**Table of elastic constant C13 and lattice parameter c for crystals of space group R32 that contain nitrogen**

Consider 6 crystals of space group R32 that contain nitrogen. For each of them, elastic constant C13 and lattice parameter c were calculated with r2SCAN, using the unnamed code, and the results are collected in the table.

```
crystal  C13 (GPa)  c (Å)
TaW2N3       250.7  8.626
TaMo2N3      226.0  8.531
Ta2WN3       206.5  8.613
Ta2NbN3      146.3  8.645
TaNb2N3      142.1  8.637
TaV2N3       138.8  8.169
```

Of all entries, TaW2N3 shows the highest elastic constant C13 (250.7 GPa), while TaV2N3 shows the lowest (138.8 GPa). Within this table, elastic constant C13 and lattice parameter c show no clear relation.